## Results for nitrogen-doped crystals: substitution energy and density of states near the Fermi level

Here we summarize r2SCAN+D3(BJ) calculations in VASP 6.6.1 of the substitution energy and density of states near the Fermi level for 9 nitrogen-doped crystals.

\begin{tabular}{lrrrr}
\hline
crystal & crystal structure & defect & substitution energy (eV) & DOS within 0.4 eV of the Fermi level (states/eV per atom) \\
\hline
NbS2 & CdI2 type & N-doped, cell of 27 atoms & 0.753 & 0.4 \\
TaWS4 & P-3m1 & N-doped, cell of 36 atoms & 1.339 & 0.3 \\
TaReMo2S8 & Pmm2 & N-doped, cell of 24 atoms & 1.371 & 0.4 \\
TiPtS4 & P-3m1 & N-doped, cell of 24 atoms & 1.416 & 0.2 \\
Ta2CuS4 & P3m1 & N-doped, cell of 28 atoms & 1.482 & 0.4 \\
VWSe2S2 & P3m1 & N-doped, cell of 24 atoms & 1.644 & 0.2 \\
SnO & P4/nmm & N-doped, cell of 32 atoms & 3.282 & 0.1 \\
CdSn5O6 & Pmm2 & N-doped, cell of 24 atoms & 3.422 & 0.1 \\
Pt3Te2Se2S2 & P3m1 & N-doped, cell of 36 atoms & 3.523 & 0.2 \\
\hline
\end{tabular}

The substitution energy and the density of states near the Fermi level tend to move in opposite directions, so a higher substitution energy usually comes with a lower density of states near the Fermi level. The trend does not hold for N-doped Ta2CuS4 and N-doped TaWS4. With 1.482 eV against 1.339 eV, N-doped Ta2CuS4 has the higher substitution energy, and still its density of states near the Fermi level, at 0.4 states/eV per atom, is higher than that of N-doped TaWS4, at 0.3 states/eV per atom. N-doped Pt3Te2Se2S2 and N-doped SnO also go against the tendency. The substitution energy of N-doped Pt3Te2Se2S2 is higher (3.523 eV against 3.282 eV), but its density of states near the Fermi level (0.2 states/eV per atom) is higher than that of N-doped SnO (0.1 states/eV per atom). Taking only the 3 crystals that contain tantalum, the mean substitution energy is 1.397 eV. The remaining crystals average 2.340 eV. These are neutral defects, and the energies assume that atoms are exchanged with the pure elements.